Calculated minimum direct gaps of crystals that contain caesium

We report the minimum direct gaps of 9 crystals that contain caesium, calculated at the PBE level with FLEUR MaX-R8.1. The mean atomic mass is not a calculated result but follows from the formula.

```
crystal               minimum direct gap (eV)  mean atomic mass (u)
CsRbAu2 (P4/mmm)                         1.77                   153
Cs2Se (P2_1/c)                           1.83                   115
CsAu3O2 (P-3m1)                          2.00                   126
CsNaS (P4/nmm)                           2.52                    63
CsCdBr3 (P6_3/mmc)                       2.92                    97
Cs3Rb2KBr3Cl3 (Cmm2)                     4.31                    80
Cs4TlF5 (C2/m)                           4.62                    83
CsMgCl3 (P6_3/mmc)                       5.12                    53
Cs3RbF4 (Cmmm)                           5.28                    70
```

A higher mean atomic mass mostly goes with a smaller minimum direct gap, though not in every case. An exception is Cs4TlF5, whose mean atomic mass of 83 u exceeds that of CsNaS (63 u), yet whose minimum direct gap (4.62 eV) is larger than that of CsNaS (2.52 eV). Among all entries, Cs3RbF4 has the largest minimum direct gap at 5.28 eV, while CsRbAu2 has the smallest at 1.77 eV.